**Point defects in crystals that contain selenium: gap between filled and empty levels and outward shift of the neighbours**

Using the unnamed code with r2SCAN+D3(BJ), gap between filled and empty levels and outward shift of the neighbours were computed for 7 point defects in crystals that contain selenium, and these values make up the table below.

```
crystal      crystal structure                                            defect  gap between filled and empty levels (eV)  mean outward shift of neighbours (Å)
WSeS                        Pm        Se vacancy (site 2 of 4), cell of 23 atoms                                     0.381                                -0.060
Zr3Se4S2                 P-3m1                Se-on-S antisite, cell of 36 atoms                                     0.603                                 0.033
SnSeS                    P-3m1                Se-on-S antisite, cell of 24 atoms                                     1.204                                 0.022
WMo3Se6S2                   Cm        Mo vacancy (site 3 of 3), cell of 23 atoms                                     0.000                                 0.016
Mo4Te3Se4S                P3m1                       S vacancy, cell of 47 atoms                                     0.000                                -0.005
Ti2Sn3Se4S6               P3m1  Se-on-S antisite (site 4 of 6), cell of 45 atoms                                     0.325                                 0.040
Sb6Te4Se4S                  Cm        Sb vacancy (site 1 of 4), cell of 29 atoms                                     0.000                                 0.154
```

Plotted against each other, outward shift of the neighbours and gap between filled and empty levels would show no clear trend in this table.